**Formation energy, density and volume per atom of crystals of three elements**

Below are 14 crystals of three elements with their formation energy, density and volume per atom, all computed with SevenNet-0 using SevenNet.

| crystal | structure | formation energy (eV/atom) | density (g/cm³) | volume per atom (Å³) |
|---|---|---|---|---|
| ThNa2F6 | P-62m | -3.534 | 5.311 | 13.619 |
| LiAlO2 | R3m | -2.660 | 3.007 | 9.100 |
| ZnSiO3 | R-3 | -2.159 | 5.019 | 9.360 |
| ZnBeO2 | P3m1 | -1.966 | 4.590 | 9.623 |
| Ti3TaN4 | Pmm2 | -1.448 | 7.764 | 10.175 |
| SnC3O8 | C2 | -1.030 | 3.965 | 9.867 |
| Nb4CN3 | Pmmm | -0.854 | 7.920 | 11.156 |
| GaH2F | P4/mmm | -0.652 | 3.291 | 11.446 |
| LiSbSe2 | R-3m | -0.642 | 5.045 | 23.584 |
| Co2SiGe | Pmc2_1 | -0.396 | 7.286 | 12.454 |
| Pd8SiPb3 | P-6m2 | -0.298 | 11.732 | 17.705 |
| SiGe5N8 | Pm | -0.279 | 4.846 | 12.318 |
| CsCdH3 | cubic perovskite | -0.004 | 5.059 | 16.303 |
| La2B3C | Amm2 | 0.152 | 4.953 | 18.005 |

The volume per atom ranges from 9.100 Å³ for LiAlO2 to 23.584 Å³ for LiSbSe2. A larger volume per atom generally goes with a higher formation energy here, though not in every case.

An exception: ThNa2F6 has a larger volume per atom than SnC3O8 (13.619 Å³ against 9.867 Å³), yet its formation energy is lower (-3.534 eV/atom against -1.030 eV/atom). Averaged over the 4 crystals that contain oxygen, the volume per atom is 9.488 Å³, against 14.677 Å³ for the rest.